The table gives the density, effective hole mass, minimum direct gap and volume per atom of 14 crystals that contain barium, all of which I computed at the PBEsol level using VASP 6.6.1.

```
crystal      structure  density (g/cm³)  hole mass (mₑ)  minimum direct gap (eV)  volume per atom (Å³)
Ba3CaTa2O9    P6_3/mmc             6.90             2.7                    3.652                15.358
BaSrO4          Pmn2_1             4.22             2.2                    2.828                18.967
BaCaZr2O6         Cmmm             5.40             1.2                    3.253                14.015
BaCl2            P-62m             4.05             1.1                    4.385                28.480
BaSc2ZrO6          R32             5.26             1.0                    3.026                13.080
Ba2LiScO4       P4/mmm             4.80             0.9                    1.865                16.884
Ba2Ca3As2O2     I4/mmm             4.42             0.8                    1.093                24.099
BaHfTiSnO6       F-43m             7.33             0.8                    2.515                13.105
Ba3In2O5F2      I4/mmm             6.38             0.8                    2.675                16.471
Ba4Cu2P3Cl3       C2/m             4.25             0.8                    0.298                28.545
BaSnNCl            R3m             5.28             0.7                    1.604                24.041
Ba5Se4O         I4/mmm             5.11             0.5                    1.346                33.114
Ba3GeSe4         Pm-3m             5.05             0.5                    1.264                32.884
Ba2Ca2BiAsS       I4mm             4.80             0.2                    0.388                33.173
```

In terms of minimum direct gap, BaCl2 (4.385 eV) and Ba4Cu2P3Cl3 (0.298 eV) mark the two ends of the set. In general, the minimum direct gap is larger where the effective hole mass is larger, although the trend is not strict. Compare Ba4Cu2P3Cl3 and Ba5Se4O. The effective hole mass of Ba4Cu2P3Cl3 is larger (0.8 mₑ against 0.5 mₑ), but its minimum direct gap is smaller (0.298 eV against 1.346 eV), contrary to the tendency.